### Crystals that contain cadmium: calculated band gap, volume per atom and density

We consider 9 crystals that contain cadmium. Their band gap, volume per atom and density were calculated at the PBE level with VASP and are listed in the table. The mean atomic mass needs no calculation, since it follows from the chemical formula alone.

\begin{tabular}{lrrrr}
\hline
crystal & mean atomic mass (u) & band gap (eV) & volume per atom (Å³) & density (g/cm³) \\
\hline
MgCdCo2O4 (P3m1) & 39.82 & 0.000 & 13.057 & 5.06 \\
Zn2Cd2SeS3 (Pmm2) & 66.34 & 1.060 & 23.838 & 4.62 \\
Cd2Cu2N (P4/mmm) & 73.18 & 0.000 & 16.279 & 7.47 \\
CaCd2 (P6/mmm) & 88.30 & 0.000 & 26.596 & 5.51 \\
Cd2Hg2SeS3 (Amm2) & 100.14 & 0.000 & 27.468 & 6.05 \\
CsCd4As3 (P4/mmm) & 100.91 & 0.220 & 28.967 & 5.78 \\
ZnCd2HgTe2Se2 (Pm) & 112.99 & 0.000 & 31.436 & 5.97 \\
La2CdGe (Amm2) & 115.72 & 0.000 & 29.587 & 6.49 \\
CdPb2Se3 (Immm) & 127.29 & 0.279 & 27.938 & 7.57 \\
\hline
\end{tabular}

- Of all entries, ZnCd2HgTe2Se2 shows the largest volume per atom and MgCdCo2O4 the smallest, at 31.436 Å³ and 13.057 Å³ respectively.
- A larger volume per atom is mostly accompanied by a higher mean atomic mass in this set, though not in every case.
- An example that departs from the trend is ZnCd2HgTe2Se2. Its volume per atom of 31.436 Å³ lies above the 27.938 Å³ of CdPb2Se3, yet its mean atomic mass is lower: 112.99 u against 127.29 u.